Listed below are 13 crystals that contain magnesium with their shear modulus and formation energy. All values were computed with LDA using SIESTA.

```
crystal,structure,shear modulus (GPa),formation energy (eV/atom)
MgCd2F6,P-3m1,34.01,-2.918
MgCu2SiS4,I-42m,29.48,-0.835
Mg2SiGeAs4,I-4,26.68,-0.274
Mg2HgAsP,P3m1,25.93,-0.419
Mg3P,Cu3Au type,18.98,-0.182
MgZnSe2,P3m1,18.01,-0.902
MgCdHgS3,P3m1,15.95,-0.871
Mg2SeS,P3m1,15.66,-1.394
Mg2ZnHgTe3S,Pmm2,14.31,-0.617
MgBr2,CdI2 type,14.13,-1.888
MgI2,CdI2 type,11.80,-1.517
Mg2PBr,R3m,10.68,-0.845
MgZnPI,P3m1,8.14,-0.513
```

No crystal in the table exceeds Mg3P in formation energy (−0.182 eV/atom), and none falls below MgCd2F6 (−2.918 eV/atom). The shear modulus does not follow the formation energy in any consistent way here.

Calculations of this kind do not show whether all of these crystals can be made. Some of them exist only on paper.